**Screening results: maximum zone-centre phonon frequency without LO shift and mean nearest-neighbour distance for crystals that contain barium**

The table below lists the maximum zone-centre phonon frequency without LO shift and mean nearest-neighbour distance of 21 crystals that contain barium, all calculated with PET-MAD-S 1.6 in UPET.

| crystal | structure | max. phonon at Γ, no LO shift (cm⁻¹) | mean nearest-neighbour distance (Å) |
|---|---|---|---|
| BaW2O6 | C2/m | 765.05 | 1.9908 |
| BaNaGaF6 | P312 | 531.37 | 2.0201 |
| BaSbH | R3m | 1795.63 | 2.1599 |
| BaZrSeO2 | P4/mmm | 341.38 | 2.4237 |
| BaTiAg2Se4 | I222 | 323.87 | 2.5766 |
| Ba2ZnWS6 | Fm-3m | 459.54 | 2.5954 |
| BaPtSi3 | I4mm | 339.88 | 2.6497 |
| BaGe2P2 | I4/mmm | 185.47 | 2.7203 |
| Ba2MgWSe6 | Fm-3m | 270.44 | 2.7321 |
| Ba4ScNbSe8 | C2/m | 290.24 | 2.7679 |
| BaLiP | P-6m2 | 359.29 | 2.8374 |
| Ba2MgCl6 | P-3m1 | 355.86 | 2.8550 |
| BaHfSiCl | R3m | 301.28 | 2.8669 |
| BaAlGe | P-6m2 | 340.01 | 2.8783 |
| BaAs | P-6m2 | 190.58 | 2.9871 |
| BaLaCd4 | F-43m | 140.97 | 3.2374 |
| BaIF | half-Heusler | 124.91 | 3.2842 |
| BaSrBi | I4/mmm | 112.44 | 3.4554 |
| BaSrIn6 | Fm-3m | 137.31 | 3.4704 |
| BaIBr | half-Heusler | 93.14 | 3.4785 |
| KBa6Sc | P-6m2 | 104.93 | 4.1939 |

The maximum zone-centre phonon frequency without LO shift and the mean nearest-neighbour distance pull in opposite directions. A higher maximum zone-centre phonon frequency without LO shift usually means a smaller mean nearest-neighbour distance. An exception to this trend shows up with BaAlGe and BaGe2P2. Although BaAlGe has the higher maximum zone-centre phonon frequency without LO shift of the two (340.01 cm⁻¹ against 185.47 cm⁻¹), its mean nearest-neighbour distance is larger, at 2.8783 Å against 2.7203 Å. At the top of the range, the mean nearest-neighbour distance of KBa6Sc is largest, at 4.1939 Å. At the bottom sits BaW2O6, with 1.9908 Å.